Point defects in crystals that contain niobium: outward shift of the neighbours, maximum shift of a host atom and defect formation energy

What follows is a table of outward shift of the neighbours, maximum shift of a host atom and defect formation energy for 10 point defects in crystals that contain niobium, computed with LDA in the unnamed plane-wave code.

\begin{tabular}{lrrrrr}
\hline
crystal & crystal structure & defect & mean outward shift of neighbours (Å) & max. shift of a host atom (Å) & defect formation energy (eV) \\
\hline
Sr2TiNbO6 & P4/mmm & O vacancy (next to 1 Nb and 1 Ti), cell of 29 atoms & -0.01 & 0.17 & 6.7 \\
Hf2TiNbO8 & C2/m & O vacancy (next to 1 Hf, 1 Nb and 1 Ti), cell of 35 atoms & -0.11 & 0.20 & 6.5 \\
K2TaNbO6 & P4/mmm & O vacancy (next to 1 Nb and 1 Ta), cell of 29 atoms & 0.07 & 0.11 & 6.0 \\
Ti2NbVO8 & Cm & O vacancy (next to 2 Nb and 1 Ti), cell of 35 atoms & -0.03 & 0.15 & 5.7 \\
NbSiC2 & P6\_3mc & C-on-Si antisite, cell of 32 atoms & -0.23 & 0.36 & 4.3 \\
LiNbO2 & P6\_3/mmc & Li-on-Nb antisite, cell of 32 atoms & 0.00 & 0.07 & 2.1 \\
TaNbTe2S2 & P-6m2 & Nb vacancy, cell of 23 atoms & -0.03 & 0.10 & 1.9 \\
Nb4P3C & P3m1 & Nb vacancy (site 6 of 8), cell of 47 atoms & -0.22 & 0.25 & 1.9 \\
Hf5NbC6 & P-3m1 & C vacancy (site 1 of 3), cell of 47 atoms & 0.06 & 0.07 & 1.6 \\
Nb3Sb & P4\_2/mmc & Nb-on-Sb antisite, −2.4\% biaxial strain in the (001) plane, cell of 32 atoms & -0.01 & 0.02 & 0.2 \\
\hline
\end{tabular}

As a rough guide, the crystals whose maximum shift of a host atom is larger are mostly the ones whose outward shift of the neighbours is smaller. Compare the O vacancy in K2TaNbO6 with the Nb-on-Sb antisite in Nb3Sb: the maximum shift of a host atom is 0.11 Å for the O vacancy in K2TaNbO6 and 0.02 Å for the Nb-on-Sb antisite in Nb3Sb, so the O vacancy in K2TaNbO6 has the larger maximum shift of a host atom. Even so, its outward shift of the neighbours of 0.07 Å is larger than the −0.01 Å of the Nb-on-Sb antisite in Nb3Sb. Averaged over the 3 crystals that contain carbon, the maximum shift of a host atom is 0.23 Å. For the remaining crystals the mean is 0.12 Å. These are neutral defects, with energies given for exchange of atoms with the pure elements.